### Computed mean nearest-neighbour distance, maximum atomic spin moment and density of selected crystals that contain aluminium

Below are the mean nearest-neighbour distance, maximum atomic spin moment and density of 19 crystals that contain aluminium. They were calculated, not measured. The method was PBE, and the program was CP2K 2026.2.

| crystal | structure | mean nearest-neighbour distance (Å) | max. spin moment of an atom (μB) | density (g/cm³) |
|---|---|---|---|---|
| TiAl | WC type | 2.8600 | 0.00 | 3.72 |
| AlFeBi2O6 | R3 | 2.0163 | 4.15 | 8.01 |
| ScAl2FeO6 | P-3m1 | 1.9206 | 4.25 | 4.03 |
| Al5NiW2 | P4/mmm | 2.6620 | 0.00 | 7.98 |
| Sc2AlRuO6 | R3 | 1.9744 | 0.82 | 4.86 |
| La2AlRuO6 | R-3 | 2.0352 | 0.79 | 6.95 |
| AlFe3B | Pm-3m | 2.0671 | 1.56 | 6.13 |
| AlNi3 | Cu3Au type | 2.5256 | 0.27 | 7.40 |
| AlCoCu2 | P4mm | 2.4625 | 0.41 | 7.34 |
| AlFe2BiO6 | R3 | 1.9864 | 3.95 | 6.47 |
| VAlCoCu | P4mm | 2.4923 | 0.73 | 6.73 |
| TiAl2BiO6 | R3 | 1.9662 | 0.98 | 6.30 |
| Co3AlB | Pm-3m | 2.0339 | 0.42 | 6.72 |
| Al2CoIr | P2_1 | 2.4379 | 0.66 | 9.52 |
| Al4CoNi2Ru | R-3m | 2.4959 | 0.90 | 6.44 |
| AlFe3Si | Pm-3m | 2.2721 | 2.05 | 5.00 |
| ScTiAl2O6 | P-3m1 | 1.9210 | 1.05 | 3.89 |
| CrAl3O6 | R3 | 1.8879 | 3.03 | 4.20 |
| TiAl3N4 | Pm | 1.9140 | 1.00 | 3.44 |

The table shows a tendency. A larger mean nearest-neighbour distance usually comes with a smaller maximum atomic spin moment. AlFeBi2O6 and TiAl3N4 go against this tendency. AlFeBi2O6 has the larger mean nearest-neighbour distance, 2.0163 Å against 1.9140 Å. Yet its maximum atomic spin moment is larger, 4.15 μB against 1.00 μB. The results do not establish that all of these crystals can be made. Several may exist only on paper.